**Single layers compared by mean nearest-neighbour distance and energy above the bulk**

Below are calculated values of mean nearest-neighbour distance and energy above the bulk for 14 single layers. The calculations used SevenNet-l3i5+D3(BJ) in SevenNet.

| crystal | mean nearest-neighbour distance (Å) | energy above the bulk (J/m²) |
|---|---|---|
| ZrHf3N4Cl4 | 2.32 | 0.329 |
| GeP | 2.35 | 0.549 |
| NbS2Br2 | 2.40 | 0.276 |
| Hf2TiS6 | 2.48 | 0.436 |
| MoSe2 | 2.53 | 0.544 |
| Mg2BrCl3 | 2.54 | 0.174 |
| HfSn3Se8 | 2.70 | 0.353 |
| SnSe2 | 2.73 | 0.344 |
| Bi2PICl2 | 2.76 | 0.331 |
| InBiPCl | 2.77 | 0.576 |
| InTe | 2.83 | 0.277 |
| ScInTe3 | 2.89 | 0.441 |
| GeSnBi4Te8 | 3.02 | 0.485 |
| BiSbTe3 | 3.04 | 0.452 |

InBiPCl has the highest energy above the bulk in the table, at 0.576 J/m². Mg2BrCl3 has the lowest, at 0.174 J/m². In this set, the mean nearest-neighbour distance does not follow the energy above the bulk in any clear way. The 3 crystals that contain phosphorus have a mean energy above the bulk of 0.485 J/m². The others have a mean of 0.374 J/m².